### Outward shift of the neighbours and maximum gap near the Fermi level for point defects in crystals that contain tantalum

The table below lists the outward shift of the neighbours and maximum gap near the Fermi level of 9 point defects in crystals that contain tantalum, all calculated with PBE in VASP 6.6.1.

```
crystal	crystal structure	defect	mean outward shift of neighbours (Å)	max. gap near the Fermi level (eV)
NaLiTa2O4	P-3m1	Na-on-Ta antisite, −0.8% biaxial strain in the (0001) plane, cell of 32 atoms	0.05	0.62
K3TaNb2O9	P4mm	Nb vacancy (site 1 of 2), cell of 29 atoms	0.13	1.21
Ta2O5	Cmmm	O vacancy (site 2 of 3), cell of 27 atoms	-0.02	1.56
Ta2Cd2O7	Fd-3m	Cd vacancy, cell of 43 atoms	0.41	2.05
ScTaO4	Cmmm	O vacancy (next to 1 Sc and 2 Ta), cell of 23 atoms	-0.01	2.19
LiTa2AgO6	R3	Ag vacancy, cell of 39 atoms	-0.01	2.53
Li2TaNbO6	R3	Ta-on-Li antisite (site 1 of 2), cell of 40 atoms	-0.13	2.85
Lu2TaNbO8	P2	Nb-on-Lu antisite (site 2 of 2), cell of 24 atoms	-0.03	3.06
NaLiTa2O6	R3	Li-on-Na antisite, cell of 40 atoms	-0.07	3.38
```

On the whole, the maximum gap near the Fermi level decreases as the outward shift of the neighbours increases. A case that runs against it is the Cd vacancy in Ta2Cd2O7, whose outward shift of the neighbours of 0.41 Å exceeds the 0.05 Å of the Na-on-Ta antisite in NaLiTa2O4, while its maximum gap near the Fermi level of 2.05 eV is larger than the value for the Na-on-Ta antisite in NaLiTa2O4, 0.62 eV. Looking down the outward shift of the neighbours column, the largest value belongs to the Cd vacancy in Ta2Cd2O7 (0.41 Å) and the smallest to the Ta-on-Li antisite in Li2TaNbO6 (-0.13 Å). A mean outward shift of the neighbours of -0.04 Å is found for the 4 crystals that contain lithium, and one of 0.10 Å for the rest.